## Data set on crystals of space group Pmmm, with lattice parameter a and lattice parameter b

This entry records lattice parameter a and lattice parameter b of 9 crystals of space group Pmmm. The values were calculated with PW91, using Quantum ESPRESSO.

| crystal | a (Å) | b (Å) |
|---|---|---|
| CuPt3 | 2.766 | 3.91 |
| TiMoSi2 | 3.286 | 3.95 |
| TiVSi2 | 3.445 | 3.77 |
| Ti3WSi4 | 3.516 | 4.45 |
| Ti3VSi4 | 3.537 | 4.27 |
| TiTaSi2 | 3.577 | 3.77 |
| TiNbSi2 | 3.579 | 3.77 |
| Ti3TaSi4 | 3.598 | 4.42 |
| Ta3Al5 | 3.876 | 4.08 |

No clear relation between lattice parameter b and lattice parameter a was found in this table.